This table holds maximum instantaneous d-shell moment and maximum lasting d-shell moment for 12 crystals that contain tellurium. The values come from PBEsol+DMFT calculations run in w2dynamics 1.1.5 on the bands of Quantum ESPRESSO 7.5. The geometries were taken from an earlier relaxation with PBEsol. The DMFT results are for the paramagnetic state at 600 K. The mean atomic mass is not a result of the calculations. It follows directly from the formula.

| crystal | structure | mean atomic mass (u) | max. instantaneous moment of a d shell (μB) | max. lasting moment of a d shell (μB) |
|---|---|---|---|---|
| SrMoTeO6 | P312 | 45.24 | 1.581 | 0.0 |
| RhAsTe | P2_13 | 101.81 | 1.158 | 0.0 |
| FeSbTe | P2_1/c | 101.73 | 1.624 | 0.1 |
| NiTe | NiAs type | 93.15 | 0.977 | 0.1 |
| MgNi2Te3 | P6_322 | 87.42 | 0.995 | 0.2 |
| Mg2NiTe3 | P6_322 | 81.68 | 1.029 | 0.4 |
| FeTe | rock salt | 91.72 | 2.639 | 2.4 |
| GaFe2AgTe4 | Aem2 | 99.96 | 2.861 | 2.7 |
| GaFe2AgTe4 | P1 | 99.96 | 2.873 | 2.7 |
| GaFe2AgTe4 | C2 | 99.96 | 2.874 | 2.7 |
| GaFe2AgTe4 | Fmm2 | 99.96 | 2.906 | 2.8 |
| MnGaInTe4 | I-4 | 107.13 | 4.786 | 4.8 |

The maximum instantaneous d-shell moment and the maximum lasting d-shell moment tend to rise together: a larger maximum instantaneous d-shell moment usually comes with a larger maximum lasting d-shell moment. SrMoTeO6 and MgNi2Te3 go against this. The maximum instantaneous d-shell moment is 1.581 μB for SrMoTeO6 and 0.995 μB for MgNi2Te3, while the maximum lasting d-shell moment is 0.0 μB for SrMoTeO6 and 0.2 μB for MgNi2Te3, so SrMoTeO6 has the smaller maximum lasting d-shell moment despite its larger maximum instantaneous d-shell moment.

FeSbTe and Mg2NiTe3 also go against the tendency. The maximum instantaneous d-shell moment of FeSbTe is larger, at 1.624 μB compared with 1.029 μB for Mg2NiTe3, but its maximum lasting d-shell moment is smaller, with 0.1 μB against 0.4 μB. Averaged over the 5 crystals that contain gallium, the maximum lasting d-shell moment is 3.1 μB, against 0.5 μB for the rest.